Table of mean nearest-neighbour distance, formation energy and density for crystals of space group I4/mcm

The workflow computed mean nearest-neighbour distance, formation energy and density for 14 crystals of space group I4/mcm. It used SevenNet-l3i5 as the method and SevenNet as the program. The results are collected in the following table.

| crystal | mean nearest-neighbour distance (Å) | formation energy (eV/atom) | density (g/cm³) |
|---|---|---|---|
| WSb2 | 2.8903 | 0.26 | 11.1 |
| KO3 | 1.7559 | −0.65 | 2.1 |
| CaTaO3 | 2.1263 | −2.82 | 7.1 |
| ScInO3 | 2.1222 | −1.96 | 5.3 |
| ScGaO3 | 1.9824 | −2.37 | 5.1 |
| AlTlH4 | 1.9082 | 0.12 | 5.1 |
| Ba3SiO5 | 2.1412 | −2.87 | 5.5 |
| CaIrO3 | 2.0827 | −1.57 | 7.8 |
| ScAlO3 | 1.9245 | −3.07 | 4.1 |
| AlBiO3 | 2.0287 | −2.06 | 8.6 |
| HfPbO3 | 2.2090 | −2.57 | 10.2 |
| LaLuO3 | 2.2253 | −3.46 | 8.2 |
| CuBi2 | 2.9835 | 0.15 | 10.9 |
| Ta2B | 2.4731 | −0.52 | 15.0 |

Sorting by density gives a rough picture of the mean nearest-neighbour distance. Crystals with a higher density mostly also have a larger mean nearest-neighbour distance. AlBiO3 and Ba3SiO5 are an example of an exception. Although the density of AlBiO3 is higher, at 8.6 g/cm³ against 5.5 g/cm³, its mean nearest-neighbour distance is smaller, at 2.0287 Å against 2.1412 Å. Of all crystals in the table, CuBi2 has the largest mean nearest-neighbour distance, with 2.9835 Å. KO3 has the smallest, with 1.7559 Å.